Below, 8 crystals that contain phosphorus with their maximum zone-centre phonon frequency without LO shift, longitudinal speed of sound and Debye temperature, each value calculated at the PET-OMAD-S level in UPET 0.3.1.

```
crystal            max. phonon at Γ, no LO shift (cm⁻¹)  longitudinal speed of sound (km/s)  elastic Debye temperature (K)
Cs4HgP2 (R-3m)                                   322.22                                 2.3                         113.33
Ga2In3As4P (Imm2)                                316.58                                 4.3                         263.57
In6AsP5 (Cm)                                     328.95                                 4.6                         280.83
LiYInP2 (Pmmm)                                   407.42                                 4.6                         312.83
Ga3AsP2 (P3m1)                                   358.13                                 5.3                         365.19
AlWPC (P3m1)                                     583.33                                 5.5                         341.18
AlGa2InP4 (I-42m)                                434.97                                 5.7                         373.14
GaP (wurtzite)                                   355.24                                 5.7                         397.52
```

As a rule, longitudinal speed of sound and Debye temperature go up together here: a higher longitudinal speed of sound mostly comes with a higher Debye temperature. AlWPC goes against this: its longitudinal speed of sound is higher than that of Ga3AsP2 (5.5 km/s against 5.3 km/s), yet its Debye temperature is lower (341.18 K against 365.19 K).